# Crystals that contain nickel: calculated volume per atom and density

The values below are volume per atom and density of 12 crystals that contain nickel, computed with PBEsol as implemented in VASP 6.6.1. The mean atomic mass requires no calculation beyond the formula itself.

| crystal | structure | volume per atom (Å³) | mean atomic mass (u) | density (g/cm³) |
|---|---|---|---|---|
| K2SrNiN6O12 | Fm-3 | 12.778 | 22.75 | 2.96 |
| MgNiO2 | P4/mmm | 8.871 | 28.75 | 5.38 |
| Ti2MnNiO6 | R3 | 10.077 | 30.54 | 5.03 |
| ScV2Ni2N5 | Cmmm | 13.688 | 33.43 | 4.05 |
| Mn2Fe3Ni7 | Fmmm | 10.852 | 57.36 | 8.78 |
| Ni3SeS | R3 | 13.632 | 57.42 | 6.99 |
| CoNi2Cu2Rh | P3m1 | 11.394 | 67.72 | 9.87 |
| V2NiIrSi2 | R3m | 14.372 | 68.16 | 7.88 |
| La2NiP2Se | P-6m2 | 29.517 | 79.57 | 4.48 |
| NiRu3 | Cu3Au type | 12.680 | 90.48 | 11.85 |
| LaIn2Ni | Cmmm | 23.059 | 106.81 | 7.69 |
| Ni3Au3Sn2 | Pm | 15.405 | 125.55 | 13.53 |

Where the mean atomic mass is higher, the volume per atom is usually larger too. The tendency does not hold for Mn2Fe3Ni7 and K2SrNiN6O12. With 57.36 u against 22.75 u, Mn2Fe3Ni7 leads in mean atomic mass, while its volume per atom of 10.852 Å³ is smaller than the 12.778 Å³ of K2SrNiN6O12.

The volume per atom ranges from 8.871 Å³ for MgNiO2 to 29.517 Å³ for La2NiP2Se. Averaged over the 3 crystals that contain oxygen, the volume per atom is 10.575 Å³, compared with 16.067 Å³ for the rest.